**Results for films that contain sulfur: ionisation energy and mean nearest-neighbour distance**

Below are the ionisation energy and mean nearest-neighbour distance for 9 films that contain sulfur. I obtained every value from r2SCAN calculations run in VASP.

| crystal | crystal structure | film | ionisation energy (eV) | mean nearest-neighbour distance (Å) |
|---|---|---|---|---|
| NaYS2(11-20) | R-3m | 9.8 Å | 4.9 | 2.6970 |
| Cd5Se2S3(100) | I-4m2 | 8.4 Å | 6.1 | 2.5284 |
| SrAgSF(100) | P4/nmm | 4.0 Å | 4.8 | 2.4583 |
| MgCdS2(11-20) | R3m | 6.1 Å | 6.3 | 2.4153 |
| TaTlS3(010) | Pnma | 6.9 Å | 6.3 | 2.4111 |
| Li2GePbS4(100) | I-42m | 13.0 Å | 6.5 | 2.3682 |
| ZnS(110) | zinc blende | 7.6 Å | 6.3 | 2.2724 |
| TlBS3(010) | P2_1/c | 5.9 Å | 4.9 | 2.1475 |
| CsCSN(100) | Pnma | 15.9 Å | 5.8 | 1.7909 |

The mean nearest-neighbour distance ranges from 1.7909 Å for CsCSN(100) to 2.6970 Å for NaYS2(11-20). In this table, the ionisation energy and the mean nearest-neighbour distance show no clear connection.